Crystals of space group P4/mmm: calculated shear modulus, volume per atom, elastic constant C13 and elastic constant C12

What follows is a table of 14 crystals of space group P4/mmm with their shear modulus, volume per atom, elastic constant C13 and elastic constant C12. None of the values is measured. All were calculated at the r2SCAN level using VASP.

```
crystal,shear modulus (GPa),volume per atom (Å³),C13 (GPa),C12 (GPa)
NbMoC2,196.1,10.8,153,262.2
ZrMoC2,186.3,11.6,120,206.7
NiPt2Sn,78.1,15.2,167,169.3
BaNbPO2,75.7,17.3,48,132.8
LaPt2Sn,21.7,21.5,90,103.0
KLaTi2O6,111.1,12.0,127,102.1
CdPd,41.8,17.1,121,89.8
HfAl,70.3,18.5,85,80.9
KLaHf2O6,101.6,13.7,105,76.3
KLaZr2O6,89.5,14.1,102,72.4
Sc3GaN4,154.2,11.0,130,64.9
La2PN,57.2,23.6,47,61.8
LaIn2Sn,27.4,27.3,38,46.1
K2NiCl4,9.9,28.4,10,4.1
```

The shear modulus spans from 9.9 GPa for K2NiCl4 up to 196.1 GPa for NbMoC2. The volume per atom and the shear modulus tend to run against each other. Where the volume per atom is larger, the shear modulus is mostly lower. The tendency does not always hold. For HfAl the volume per atom is 18.5 Å³, for CdPd it is 17.1 Å³. The shear modulus of HfAl is 70.3 GPa, which is higher than the 41.8 GPa of CdPd. The 3 crystals that contain tin have a mean shear modulus of 42.4 GPa, the others one of 99.4 GPa.